Films that contain silicon and their density of states near the Fermi level, work function, mean nearest-neighbour distance and surface energy

This table covers 9 films that contain silicon. Their density of states near the Fermi level, work function, mean nearest-neighbour distance and surface energy were calculated with PBE using Quantum ESPRESSO 7.5.

| crystal | crystal structure | film | DOS within 0.2 eV of the Fermi level (states/eV per atom) | work function (eV) | mean nearest-neighbour distance (Å) | surface energy (J/m²) |
|---|---|---|---|---|---|---|
| SiC(001) | rock salt | 4.1 Å | 0.53 | 4.65 | 2.010 | 1.4 |
| CoSi2(110) | fluorite | 9.5 Å | 0.56 | 4.84 | 2.306 | 1.7 |
| CoNi2Si6(001) | Immm | 22.9 Å | 0.18 | 4.79 | 2.318 | 1.3 |
| HfCoNiSi2(100) | I-4m2 | 7.5 Å | 0.78 | 4.45 | 2.321 | 2.3 |
| NiPdSi2(010) | Pmc2_1 | 5.9 Å | 0.57 | 4.26 | 2.354 | 1.7 |
| Pd2SiGe(100) | Pmn2_1 | 5.2 Å | 0.38 | 4.52 | 2.438 | 1.1 |
| HfTiSi2(010) | Pmc2_1 | 10.3 Å | 0.71 | 3.95 | 2.517 | 2.3 |
| YNbSi4(010) | Amm2 | 5.5 Å | 0.76 | 4.15 | 2.573 | 1.6 |
| Al2Si(10-10) | CdI2 type | 7.4 Å | 0.38 | 4.14 | 2.683 | 0.8 |

Crystals with a higher density of states near the Fermi level tend to have a higher surface energy as well. YNbSi4(010) runs against this tendency: its density of states near the Fermi level of 0.76 states/eV per atom is higher than that of CoSi2(110) (0.56 states/eV per atom), yet its surface energy, 1.6 J/m², is lower than the 1.7 J/m² of CoSi2(110).